**Calculated maximum atomic spin moment and maximum gap near the Fermi level across point defects in crystals that contain yttrium**

For 9 point defects in crystals that contain yttrium, the maximum atomic spin moment and maximum gap near the Fermi level listed here were calculated with r2SCAN, using VASP 6.6.1. All structures had first been relaxed with PBEsol.

```
crystal   crystal structure                                            defect  max. spin moment of an atom (μB)  max. gap near the Fermi level (eV)
LaYTa2O8                 P2                         W-doped, cell of 24 atoms                             0.791                                 2.9
YScAl4N6                 Cm        Al vacancy (site 2 of 2), cell of 35 atoms                             0.515                                 2.0
YCuO2                  R-3m                                            25% Cd                             0.161                                 1.5
LaYNb2O8                 C2                        Hf-doped, cell of 24 atoms                             0.199                                 3.9
YNbO4                  P2_1                        Hf-doped, cell of 24 atoms                             0.240                                 2.8
YScTa2O8                 P2  Y-on-Ta antisite (site 2 of 2), cell of 24 atoms                             0.422                                 4.2
LaYO3                 P-3m1                                           5.56% N                             0.496                                 3.1
LaYAl2O6                R32                        Hf-doped, cell of 40 atoms                             0.506                                 4.8
LaYHf2O7               Imma               Hf-on-La antisite, cell of 44 atoms                             0.210                                 3.1
```

Across these crystals, the maximum gap near the Fermi level does not follow the maximum atomic spin moment in any evident way. Similar in maximum atomic spin moment (0.515 μB and 0.506 μB), the crystals the Al vacancy in YScAl4N6 and Hf-doped LaYAl2O6 nonetheless differ markedly in maximum gap near the Fermi level, at 2.0 eV and 4.8 eV.